The table below collects the refractive indices at 589 nm with excitons for 7 crystals that contain oxygen, computed with HSE06+BSE in VASP 6.6.1. Before any of these calculations, the crystal structures had been relaxed with r2SCAN, which is another method. As for the mean atomic mass, that's read straight off the formula rather than computed.

```
crystal	structure	mean atomic mass (u)	refractive index at 589 nm, with excitons
YAuO2	P6_3/mmc	79.47	2.659
Rb2O	antifluorite	62.31	2.161
AgNbO3	R-3	49.75	2.357
ZrSnO4	P2_1/c	45.66	2.103
Zr2SiGeO8	I-4	34.26	2.150
Si2GeSnO8	Cmmm	31.29	1.904
SiGeN2O	P2_1	28.95	1.999
```

If we look down the refractive index at 589 nm with excitons column, YAuO2 has the highest refractive index at 589 nm with excitons, 2.659, while Si2GeSnO8 has the lowest refractive index at 589 nm with excitons, 1.904. There's a trend here: go to a higher mean atomic mass and the refractive index at 589 nm with excitons tends to be higher too. Not every pair fits. With 62.31 u, Rb2O has a higher mean atomic mass than AgNbO3 (49.75 u), and still its refractive index at 589 nm with excitons of 2.161 is lower than that of AgNbO3, 2.357. The 3 crystals that contain germanium have a mean refractive index at 589 nm with excitons of 2.018, and the rest a mean of 2.320.